**Lattice parameter b and volume per atom of crystals of space group Fddd from calculation**

The table lists the lattice parameter b and volume per atom of 6 crystals of space group Fddd, calculated with r2SCAN in GPAW. Unlike the other columns, the mean atomic mass is derived from the formula rather than calculated.

| crystal | b (Å) | mean atomic mass (u) | volume per atom (Å³) |
|---|---|---|---|
| TaSi2 | 8.547 | 79 | 14.65 |
| HfSi2 | 8.602 | 78 | 16.08 |
| TiGe2 | 8.605 | 64 | 15.77 |
| Al2Ru | 7.993 | 52 | 13.80 |
| TiSi2 | 8.227 | 35 | 14.01 |
| RbC8 | 8.572 | 20 | 13.20 |

The largest volume per atom in the set belongs to HfSi2, at 16.08 Å³, while RbC8 has the smallest volume per atom, at 13.20 Å³. The volume per atom mostly increases together with the mean atomic mass. Compared with HfSi2, TaSi2 has a higher mean atomic mass (79 u against 78 u) but a smaller volume per atom (14.65 Å³ against 16.08 Å³), contrary to the trend.